## Crystals that contain arsenic: shear modulus and elastic constant C44

This brief covers 8 crystals that contain arsenic. Their shear modulus and elastic constant C44 were calculated with PBE, run in the unnamed code.

```json
[
  {"crystal": "Al2AsP (R-3m)", "shear modulus (GPa)": 47.3, "C44 (GPa)": 54},
  {"crystal": "Na2TaAsO6 (R-3)", "shear modulus (GPa)": 95.4, "C44 (GPa)": 78},
  {"crystal": "In3As2P (I-4m2)", "shear modulus (GPa)": 26.8, "C44 (GPa)": 35},
  {"crystal": "Ge3As4 (P-43m)", "shear modulus (GPa)": 28.5, "C44 (GPa)": 33},
  {"crystal": "Al4In4Sb3AsP4 (R3m)", "shear modulus (GPa)": 30.6, "C44 (GPa)": 26},
  {"crystal": "GaIn2SbAs2 (P-3m1)", "shear modulus (GPa)": 18.8, "C44 (GPa)": 30},
  {"crystal": "AlGaInAs3 (P3m1)", "shear modulus (GPa)": 33.5, "C44 (GPa)": 30},
  {"crystal": "NbAs (WC type)", "shear modulus (GPa)": 98.5, "C44 (GPa)": 166}
]
```

Where the shear modulus is higher, the elastic constant C44 is mostly higher too. For AlGaInAs3 and In3As2P the order is different: AlGaInAs3 has the higher shear modulus (33.5 GPa versus 26.8 GPa), while its elastic constant C44 (30 GPa) is lower than that of In3As2P (35 GPa).

Values of elastic constant C44 range from 26 GPa for Al4In4Sb3AsP4 to 166 GPa for NbAs. The 4 crystals that contain indium have a mean elastic constant C44 of 30 GPa, against 83 GPa for the others.